Calculated band gap and ionisation energy of films that contain selenium

Here are 9 films that contain selenium, each with its band gap and ionisation energy as calculated using PBE+D3(BJ) in VASP 6.6.1. The structures used here come from an earlier relaxation with PBEsol, a different method from the one used for the values.

```
crystal            crystal structure    film  band gap (eV)  ionisation energy (eV)
Zn3BeSeS3(11-20)                P3m1   5.6 Å          2.683                     6.1
Zn3SeS2(11-20)                  P3m1   7.7 Å          2.331                     5.9
Zn2SeS(11-20)                    R3m   7.8 Å          2.244                     5.8
ZnCd2SeS2(100)                  Imm2   8.1 Å          1.812                     5.9
Zn3Hg2SeS4(11-20)                R3m   7.9 Å          1.645                     5.9
Cd3Te2Se(100)                  I-4m2   6.7 Å          1.381                     5.2
CdSe(110)                zinc blende  12.9 Å          1.203                     5.7
ZnHg2Te2Se(100)                 Imm2   6.6 Å          0.798                     5.0
Sn2SeS3(110)                    Imm2  10.5 Å          0.709                     5.8
```

The ionisation energy spans the range from 5.0 eV for ZnHg2Te2Se(100) to 6.1 eV for Zn3BeSeS3(11-20). On the whole, crystals with a higher ionisation energy also have a larger band gap, though the rule is not strict. One pair that breaks the pattern is Sn2SeS3(110) and Cd3Te2Se(100). Although Sn2SeS3(110) has a higher ionisation energy (5.8 eV, compared with 5.2 eV for Cd3Te2Se(100)), its band gap is smaller (0.709 eV, compared with 1.381 eV). A further exception comes from Zn3Hg2SeS4(11-20) and Zn2SeS(11-20). The ionisation energy of Zn3Hg2SeS4(11-20) is higher, 5.9 eV compared with 5.8 eV, but its band gap of 1.645 eV is smaller than the 2.244 eV found for Zn2SeS(11-20). A mean ionisation energy of 5.9 eV for the 6 crystals that contain sulfur compares with 5.3 eV for all the others.